The table lists maximum zone-centre phonon frequency without LO shift, volume per atom and minimum optical phonon frequency for 8 crystals of space group R3m, calculated with PET-OMAD-S in UPET. The column of mean atomic mass follows directly from each formula.

\begin{tabular}{lrrrr}
\hline
crystal & max. phonon at Γ, no LO shift (cm⁻¹) & volume per atom (Å³) & mean atomic mass (u) & min. optical phonon at Γ (cm⁻¹) \\
\hline
SiSn2C5 & 1134 & 12.22 & 40.70 & 66.98 \\
K2TiWO6 & 891 & 12.11 & 40.59 & 155.06 \\
HfWSiC & 655 & 13.98 & 100.61 & 114.07 \\
Zn3Be2Te3Se2 & 533 & 23.43 & 75.49 & 34.11 \\
Ga2SbAs & 244 & 25.58 & 84.03 & 51.33 \\
CdHgTeSe & 155 & 31.37 & 129.89 & 18.22 \\
AgSbTeSe & 153 & 24.76 & 109.05 & 75.12 \\
SnPb4TeSe4 & 150 & 28.95 & 139.10 & 31.61 \\
\hline
\end{tabular}

The table shows a tendency toward a smaller volume per atom in crystals with a higher maximum zone-centre phonon frequency without LO shift. SiSn2C5 and K2TiWO6 depart from this. The maximum zone-centre phonon frequency without LO shift of SiSn2C5 is higher (1134 cm⁻¹ against 891 cm⁻¹), but its volume per atom is larger (12.22 Å³ against 12.11 Å³). Volume per atom: maximum 31.37 Å³ (CdHgTeSe), minimum 12.11 Å³ (K2TiWO6).